Arsenic-doped crystals that contain oxygen, calculated maximum atomic spin moment and gap between filled and empty levels

This table covers 6 arsenic-doped crystals that contain oxygen. Listed are maximum atomic spin moment and gap between filled and empty levels, calculated at the PBE level with GPAW.

| crystal | crystal structure | defect | max. spin moment of an atom (μB) | gap between filled and empty levels (eV) |
|---|---|---|---|---|
| Si2N2O | Cmc2_1 | As-doped, cell of 30 atoms | 0.303 | 0.85 |
| Sc2O3 | R-3c | As-doped, cell of 40 atoms | 0.267 | 0.69 |
| ZrTi3O8 | C222 | As-doped, cell of 36 atoms | 0.268 | 0.64 |
| GeO2 | rutile | As-doped, cell of 24 atoms | 0.268 | 0.42 |
| Bi2SeO2 | I4/mmm | As-doped, cell of 25 atoms | 0.188 | 0.00 |
| ZnCdO2 | R3m | As-doped, cell of 28 atoms | 0.238 | 0.00 |

The table shows a tendency for gap between filled and empty levels to be larger where maximum atomic spin moment is larger. As-doped GeO2 and As-doped Sc2O3 run against this tendency. As-doped GeO2 has the larger maximum atomic spin moment, 0.268 μB against 0.267 μB, yet its gap between filled and empty levels is smaller: 0.42 eV against 0.69 eV.